Below are band gap, mean nearest-neighbour distance and surface energy of 6 films that contain mercury. All values come from PBE calculations in SIESTA 5.4.2.

```
crystal	crystal structure	film	band gap (eV)	mean nearest-neighbour distance (Å)	surface energy (J/m²)
RbHg2(100)	Imma	8.0 Å	0.0	3.255	0.439
Hg2TeSe(11-20)	P3m1	9.1 Å	1.1	2.711	0.164
HgRu2Si(110)	P4/mmm	4.1 Å	0.0	2.583	1.917
Cd4HgS5(100)	I-4m2	8.4 Å	1.6	2.521	0.375
MgZnHgS3(11-20)	P3m1	6.0 Å	2.1	2.404	0.460
Na2HgO2(110)	I4/mmm	9.8 Å	1.7	2.151	0.334
```

The band gap and the surface energy show no clear relation in this table. The surface energy is highest for HgRu2Si(110), at 1.917 J/m², and lowest for Hg2TeSe(11-20), at 0.164 J/m².